For 14 crystals of three elements, the Debye temperature, elastic constant C11 and minimum optical phonon frequency were calculated with SevenNet-l3i5 in SevenNet 0.13.0 and are given below.

```
crystal          structure  elastic Debye temperature (K)  C11 (GPa)  min. optical phonon at Γ (cm⁻¹)
BaSiO3    cubic perovskite                          598.8        246                             -259
Sn3Te2S              P-3m1                          203.7         71                              -59
MgHg2Te3             I-4m2                          140.0         54                               21
In2SbAs              P-4m2                          180.4         66                               39
TiAlSb2              P-4m2                          158.1         55                               48
Eu3Te2S              P-3m1                          187.9         57                               52
SiGeSn2                R3m                          210.9         73                               59
TaW2N3               P-6m2                          421.3        478                               69
ScSbO4                 I-4                          227.8         35                               77
ZrHf3N4               R-3m                          464.4        416                               82
HfGeO4              I4_1md                          521.9        384                               89
MgGeN2                P3m1                          563.6        239                              151
HfTi2C3             I4/mmm                          693.9        462                              165
CaAl2C2              P-3m1                          765.1        270                              197
```

A higher Debye temperature mostly goes with a higher elastic constant C11. BaSiO3 and TaW2N3 do not follow this: BaSiO3 has the higher Debye temperature (598.8 K against 421.3 K), but its elastic constant C11 is lower (246 GPa against 478 GPa).

In the table, MgHg2Te3 has the lowest Debye temperature, 140.0 K, and CaAl2C2 the highest, 765.1 K. Splitting the table into the 3 crystals that contain tellurium and the rest gives mean Debye temperatures of 177.2 K and 436.9 K. The table reports imaginary phonon frequencies as negative values. Any such value means that the structure is not stable in this form.